**Crystals of space group P-3m1 that contain sulfur: lattice parameters a**

For 9 crystals of space group P-3m1 that contain sulfur, the lattice parameters a were calculated with PBE in the unnamed plane-wave code. The results are listed in the table below. The mean atomic mass is obtained from the formula alone and is not an outcome of the calculations.

```
crystal,a (Å),mean atomic mass (u)
MgCu2SiS4,3.590,38
MgCu2SnS4,3.923,50
MgHfCu2S4,3.701,57
Zr2HfS6,4.424,61
Zn4HgSnS6,3.735,64
Cd3TeS2,4.007,88
Sn3TeS2,4.270,91
Eu4HgSnS6,4.183,93
Sn3Te2S,4.404,107
```

Crystals with a higher mean atomic mass tend to have a larger lattice parameter a. The tendency does not hold for Eu4HgSnS6 and Zr2HfS6. The mean atomic mass of Eu4HgSnS6, 93 u, is higher than that of Zr2HfS6, 61 u, but its lattice parameter a, 4.183 Å, is smaller than the 4.424 Å of Zr2HfS6. Of the crystals listed, Zr2HfS6 has the largest lattice parameter a, 4.424 Å, and MgCu2SiS4 has the smallest, 3.590 Å. Among the 3 crystals that contain magnesium, the lattice parameter a averages 3.738 Å, and among the others it averages 4.170 Å.